# Minimum optical phonon frequency, maximum zone-centre phonon frequency without LO shift and bulk modulus for a set of crystals that contain platinum

The following table collects the calculated minimum optical phonon frequency, maximum zone-centre phonon frequency without LO shift and bulk modulus of 16 crystals that contain platinum. The calculations were carried out in LAMMPS at the EAM level.

| crystal | structure | min. optical phonon at Γ (cm⁻¹) | max. phonon at Γ, no LO shift (cm⁻¹) | bulk modulus (GPa) |
|---|---|---|---|---|
| FeNi2Pt | F-43m | 175.3 | 261.3 | 200.6 |
| CoNi6Pt | P4/mmm | 114.7 | 308.3 | 194.5 |
| Co6PdPt | P4/mmm | 103.9 | 278.3 | 186.2 |
| Co2Ni4PdPt | Pmmm | 101.1 | 282.2 | 186.6 |
| FePd2Pt | Pmmm | 91.7 | 235.1 | 227.2 |
| PtMo3 | Pm-3n | 90.7 | 339.3 | 260.2 |
| TaPtMo2 | P4_2/mmc | 87.3 | 322.4 | 243.8 |
| Al7Pt | Cmmm | 81.5 | 307.1 | 86.5 |
| Fe3Ni4Pd4Pt | Pmm2 | 75.2 | 281.9 | 170.5 |
| Fe2NiPdPt2 | Cm | 73.2 | 251.3 | 201.7 |
| Ni2PdPt | R3m | 65.3 | 278.3 | 187.0 |
| Cu2AgPt | P2/m | 64.7 | 249.2 | 127.4 |
| Fe2NiPt | R-3m | 55.7 | 278.3 | 158.8 |
| CoNi2Pt3 | P2/m | 55.6 | 245.2 | 220.3 |
| Fe5Co4Ni3Pt2 | P4mm | 51.6 | 291.2 | 190.8 |
| FeCo3Pt2 | P3m1 | 23.5 | 309.9 | 198.1 |

Within this table, the bulk modulus and the maximum zone-centre phonon frequency without LO shift show no clear relation. The highest maximum zone-centre phonon frequency without LO shift in the table belongs to PtMo3, with 339.3 cm⁻¹, and the lowest to FePd2Pt, with 235.1 cm⁻¹. With almost equal bulk modulus, at 201.7 GPa for Fe2NiPdPt2 and 198.1 GPa for FeCo3Pt2, the two crystals differ distinctly in maximum zone-centre phonon frequency without LO shift, at 251.3 cm⁻¹ and 309.9 cm⁻¹ respectively.